Below are 13 crystals that contain carbon with their minimum optical phonon frequency, formation energy and bulk modulus, each calculated with PBEsol using the unnamed code.

| crystal | structure | min. optical phonon at Γ (cm⁻¹) | formation energy (eV/atom) | bulk modulus (GPa) |
|---|---|---|---|---|
| TaMoCN | Pmm2 | 197.3 | −0.762 | 363.8 |
| Ti3VCN3 | P4mm | 185.5 | −1.511 | 299.2 |
| ZrTi2WC4 | I-4m2 | 178.7 | −0.696 | 289.9 |
| ZrV2C | Cmcm | 155.2 | −0.368 | 206.6 |
| SiCN2 | Pmn2_1 | 154.9 | −0.108 | 203.3 |
| ZrV2CN2 | Imm2 | 144.5 | −1.084 | 281.5 |
| Zr2Mo2CN | I-4m2 | 127.8 | −0.548 | 183.9 |
| VWSiC | Pmm2 | 120.9 | −0.124 | 238.6 |
| NbSiC | P4/nmm | 113.8 | −0.158 | 201.9 |
| TiNb2GeC4 | P3m1 | 83.7 | 0.143 | 180.9 |
| TaNbC2 | P-3m1 | 81.9 | −0.275 | 301.9 |
| MoSiC2 | P6_3mc | 76.1 | 0.279 | 223.9 |
| Al2W4CN | P-3m1 | 30.4 | −0.041 | 259.0 |

Formation energy and minimum optical phonon frequency mostly move in opposite directions here. Compare SiCN2 and TaNbC2: the formation energy is −0.108 eV/atom against −0.275 eV/atom, the minimum optical phonon frequency 154.9 cm⁻¹ against 81.9 cm⁻¹, so SiCN2 combines a higher formation energy with a minimum optical phonon frequency that is higher. The minimum optical phonon frequency averages 93.1 cm⁻¹ over the 3 crystals that contain niobium and 137.1 cm⁻¹ over all others.